# Results for phosphorus-doped crystals that contain selenium: substitution energy, change in volume per atom and distance to the site's neighbours

Here you will find 10 phosphorus-doped crystals that contain selenium together with their substitution energy, change in volume per atom and distance to the site's neighbours. Every value comes from a PET-OMAD-S calculation run in UPET 0.3.1.

\begin{tabular}{lrrrrr}
\hline
crystal & crystal structure & defect & substitution energy (eV) & change in volume (\%) & mean distance to neighbours (Å) \\
\hline
Sn4Pb2Se3S3 & Pm & P-doped, cell of 24 atoms & 1.03 & -1.86 & 2.844 \\
Li2Mg3As2Se & P4/mmm & P-doped, cell of 32 atoms & 1.40 & -0.14 & 2.553 \\
Ta4SeS & P4mm & P-doped, cell of 24 atoms & 0.60 & -0.32 & 2.547 \\
IrSnSe & P2\_1/c & P-doped, cell of 36 atoms & 0.30 & -1.45 & 2.491 \\
Cd3HgTe3Se & R3m & P-doped, cell of 32 atoms & 1.27 & -0.96 & 2.482 \\
Zn2Cd4Se3S3 & P3m1 & P-doped, cell of 36 atoms & 2.04 & 0.14 & 2.457 \\
IrTeSe & R3 & P-doped, cell of 24 atoms & -0.70 & -2.46 & 2.456 \\
Cd3HgSe2S2 & Pmm2 & P-doped, cell of 32 atoms & 1.46 & -0.10 & 2.452 \\
PdTeSe & P3m1 & P-doped, cell of 27 atoms & 0.51 & -0.93 & 2.438 \\
Cu2GeSe2S & Cmc2\_1 & P-doped, cell of 36 atoms & 0.30 & -0.23 & 2.258 \\
\hline
\end{tabular}

Looking at substitution energy and change in volume per atom side by side, most crystals with a higher substitution energy also show a larger change in volume per atom. One exception is P-doped Sn4Pb2Se3S3. Its substitution energy is higher than that of P-doped Cu2GeSe2S (1.03 eV against 0.30 eV), yet its change in volume per atom is smaller (−1.86 % against −0.23 %).

These are neutral defects, and the energies assume atoms are exchanged with the pure elements.